Computed elastic constant C11, bulk modulus, volume per atom and density of states near the Fermi level for a set of crystals that contain calcium

This table gives calculated elastic constant C11, bulk modulus, volume per atom and density of states near the Fermi level for 6 crystals that contain calcium. The method is PBE, and the program is VASP 6.6.1.

```
crystal	structure	C11 (GPa)	bulk modulus (GPa)	volume per atom (Å³)	DOS within 0.2 eV of the Fermi level (states/eV per atom)
CaTaO3	cubic perovskite	394.36	188.7	13.046	0.2
CaTiTeO2	P3m1	116.07	84.6	16.810	0.2
CaLi	CsCl type	23.91	16.8	31.344	0.9
CaPd5	P6/mmm	173.06	115.6	18.395	0.9
BaCa3S	Pm-3m	34.37	22.6	39.087	1.0
CaIr2	cubic Laves	229.91	167.3	18.162	1.0
```

The highest bulk modulus belongs to CaTaO3 (188.7 GPa), the lowest bulk modulus to CaLi (16.8 GPa). The order by elastic constant C11 and the order by bulk modulus coincide for every crystal in the table.